## Crystals of three elements: densities of states near the Fermi level

Calculations with RPBE in ABINIT 10.8.3 supplied the densities of states near the Fermi level for the 8 crystals of three elements listed here. Before these calculations, the structures were relaxed with a different method, PBEsol. Unlike the other columns, the mean atomic mass was not calculated but derived from each formula.

| crystal | structure | DOS within 0.2 eV of the Fermi level (states/eV per atom) | mean atomic mass (u) |
|---|---|---|---|
| SrRuO3 | cubic perovskite | 0.4 | 47 |
| Ti3WSi4 | Pmmm | 0.5 | 55 |
| Li2ScTa | Pmm2 | 0.8 | 60 |
| Li2TiTa | Pmm2 | 0.7 | 61 |
| TiTaC2 | R-3m | 0.3 | 63 |
| Zn3SbN | Pm-3m | 0.2 | 66 |
| YbGeP2 | P3m1 | 1.3 | 77 |
| Li2HfTa | Pmm2 | 0.6 | 93 |

The highest density of states near the Fermi level in the table belongs to YbGeP2 (1.3 states/eV per atom), the lowest to Zn3SbN (0.2 states/eV per atom). Within this set, mean atomic mass and density of states near the Fermi level vary without an evident link.